For 7 crystals that contain lead, the band gaps were calculated with PBE using PySCF 2.15.1, and the values are given below. Relaxation of the crystal structures was carried out earlier with PBEsol. It should be kept in mind that the mean atomic mass is given by the formula alone.

| crystal | structure | band gap (eV) | mean atomic mass (u) |
|---|---|---|---|
| Sn3PbSe4 | Pm-3m | 0.000 | 109.90 |
| GeSn2Pb5 | P3m1 | 0.000 | 168.26 |
| CdPb3Te4 | R-3m | 0.292 | 155.55 |
| PbSe | rock salt | 0.292 | 143.09 |
| CdPb3Se4 | R-3m | 0.422 | 131.24 |
| CdPb3S4 | R-3m | 0.597 | 107.78 |
| SnPbO3 | cubic perovskite | 1.221 | 74.78 |

Crystals with a higher mean atomic mass tend to have a smaller band gap. This tendency is not followed by CdPb3Te4 and Sn3PbSe4. Although CdPb3Te4 has the higher mean atomic mass (155.55 u, compared with 109.90 u for Sn3PbSe4), its band gap of 0.292 eV is larger than the 0.000 eV of Sn3PbSe4. The band gap is seen to fall at every step of the series CdPb3S4 0.597 eV, CdPb3Se4 0.422 eV, CdPb3Te4 0.292 eV, in which a single element is replaced by the next one down its group. Although Sn3PbSe4 and CdPb3S4 have almost equal mean atomic masses (109.90 u and 107.78 u), their band gaps are clearly different, at 0.000 eV and 0.597 eV.